**Calculated mean nearest-neighbour distance and energy above the bulk for single layers that contain sulfur**

The table lists mean nearest-neighbour distance and energy above the bulk for 9 single layers that contain sulfur. All values were calculated with PET-OMat-S+D3(BJ) in UPET 0.3.1.

```
crystal       mean nearest-neighbour distance (Å)  energy above the bulk (J/m²)
W2MoSe3S3                                  2.4457                         0.512
PtSnSe3S                                   2.5039                         0.487
Hf3Se5S                                    2.6236                         0.411
ZrHf3S8                                    2.5431                         0.406
Zr2HfSnS8                                  2.5434                         0.382
Bi2Sb2TeSe4S                               2.8283                         0.363
YBiSe2S                                    2.7905                         0.362
ZrSn2S6                                    2.5696                         0.334
Ga3Se2S                                    2.4095                         0.286
```

Of all the crystals here, W2MoSe3S3 has the highest energy above the bulk. Its value is 0.512 J/m². The lowest energy above the bulk is that of Ga3Se2S, 0.286 J/m². In this table, energy above the bulk and mean nearest-neighbour distance show no clear relation.